Band gap and density computed for crystals that contain selenium

Using VASP 6.6.1 at the PBEsol level, we obtain the band gap and density for 20 crystals that contain selenium. The table below summarizes them.

| crystal | structure | band gap (eV) | density (g/cm³) |
|---|---|---|---|
| PdPtTeSe | Pmm2 | 0.0 | 8.9 |
| NaLiAu2Se2 | P4mm | 0.0 | 8.2 |
| Hg5Se2S3 | I-4m2 | 0.0 | 7.8 |
| CdHg2SeS2 | Cmc2_1 | 0.0 | 6.9 |
| Cu2HgSnSe4 | I-42m | 0.0 | 6.5 |
| Ag2HgSnSe3S | Cm | 0.0 | 6.3 |
| SnTeSe | Cm | 0.0 | 6.2 |
| GaHgSe2Br | P2/m | 0.0 | 6.2 |
| Zn4SnTe4Se | Cm | 0.0 | 6.2 |
| Sn3TeSeS | I4mm | 0.0 | 6.0 |
| CdGeSe3 | R3c | 0.0 | 6.0 |
| Cd4Te3Se | P-4m2 | 0.5 | 5.8 |
| Zn3Cd2Se5 | R3m | 0.7 | 5.5 |
| Cd5HgSeS5 | Cm | 0.6 | 5.4 |
| AlAgSe2 | R-3m | 0.9 | 5.3 |
| Sc2GaInSe6 | P-6m2 | 0.0 | 4.9 |
| AlCuSe2 | R3m | 0.0 | 4.8 |
| LiYSe2 | R-3m | 1.3 | 4.7 |
| Na5InSe4 | P2_1/m | 1.4 | 3.5 |
| Ca2MgSe3 | Cc | 2.9 | 3.0 |

On the whole, the band gap falls as the density rises, although the trend admits exceptions. Cd4Te3Se and AlCuSe2 depart from the trend. With a density of 5.8 g/cm³, Cd4Te3Se exceeds AlCuSe2 (4.8 g/cm³), yet the band gap of Cd4Te3Se, 0.5 eV, is larger than that of AlCuSe2, 0.0 eV. The density spans a range from 3.0 g/cm³ for Ca2MgSe3 to 8.9 g/cm³ for PdPtTeSe.

PBEsol usually underestimates band gaps compared with measurement.